# Table of surface energy and minimum direct gap, films that contain magnesium

Calculation setup: PBEsol, code unnamed. The table gives surface energy and minimum direct gap for 12 films that contain magnesium.

| crystal | crystal structure | film | surface energy (J/m²) | minimum direct gap (eV) |
|---|---|---|---|---|
| MgH2(100) | rutile | 6.7 Å | 0.65 | 3.268 |
| Li2MgZrO4(100) | I-4m2 | 10.5 Å | 0.97 | 3.115 |
| Mg3ZnO4(110) | P4/mmm | 10.6 Å | 0.94 | 2.903 |
| Mg2Zn3S5(11-20) | R3m | 5.8 Å | 0.57 | 2.807 |
| Mg2V2O7(110) | C2/m | 15.1 Å | 0.63 | 2.674 |
| MgZn2CdS4(11-20) | P3m1 | 5.9 Å | 0.50 | 2.537 |
| MgZn4Se4S(11-20) | R3m | 6.0 Å | 0.45 | 2.158 |
| MgZnO2(010) | Pmc2_1 | 22.4 Å | 1.31 | 1.613 |
| Mg2Cd2HgTeSe4(100) | C2 | 4.8 Å | 0.55 | 1.336 |
| MgHgTe2(110) | I-42d | 13.7 Å | 0.26 | 1.278 |
| MgSe(110) | rock salt | 7.8 Å | 0.76 | 1.273 |
| Sr2MgSb2(110) | Cmc2_1 | 9.2 Å | 0.83 | 0.785 |

I see no consistent connection between minimum direct gap and surface energy in these data. For the 4 entries that contain oxygen, the average surface energy comes to 0.96 J/m², and for the remainder to 0.57 J/m². The minimum direct gap of MgHgTe2(110) (1.278 eV) is close to that of MgSe(110) (1.273 eV). Their surface energy values, 0.26 J/m² and 0.76 J/m², are not. Of all entries, MgZnO2(010) has the highest surface energy, at 1.31 J/m². MgHgTe2(110) has the lowest, at 0.26 J/m².